Results for crystals of four elements: band gap on the k-point mesh and net spin moment per atom

Below are calculated values for 10 crystals of four elements. The table gives the band gap on the k-point mesh and net spin moment per atom, computed with r2SCAN in VASP 6.6.1. These calculations start from structures relaxed with a different method, PBE+U. Zero stands for any gap under 0.1 eV. The mean atomic mass is not a result of the calculations. It follows from the formula.

```
crystal      structure  gap on the k-point mesh (eV)  net moment per atom (μB)  mean atomic mass (u)
Ca2MnGeO5           Cm                          1.57                     0.185                    32
Na4NiTeO6          P-1                          2.17                     0.167                    31
K2CrAs2O8         Pba2                          0.61                     0.154                    31
Sr5CoSn3O12         Cm                          1.31                     0.143                    50
Sr2GaNiO5         Ima2                          0.00                     0.112                    43
Mn2GaInO5     P6_3/mmc                          0.00                     0.000                    42
LaVNi2O7          Pmmn                          0.44                     0.000                    38
ScCo2BiO6           R3                          0.00                     0.000                    47
Sr2CdNi3O6        Fmmm                          0.34                     0.000                    47
AlGaCo2O5     P6_3/mmc                          0.87                     0.000                    33
```

Crystals with a larger net spin moment per atom mostly have a larger band gap on the k-point mesh as well. Compare Sr2GaNiO5 with LaVNi2O7. The net spin moment per atom is 0.112 μB for Sr2GaNiO5 and 0.000 μB for LaVNi2O7. The band gap on the k-point mesh is 0.00 eV for Sr2GaNiO5 and 0.44 eV for LaVNi2O7, so it is smaller for the crystal with the larger net spin moment per atom.

The calculations give no answer on whether all these crystals can be made. Some of them are only hypothetical.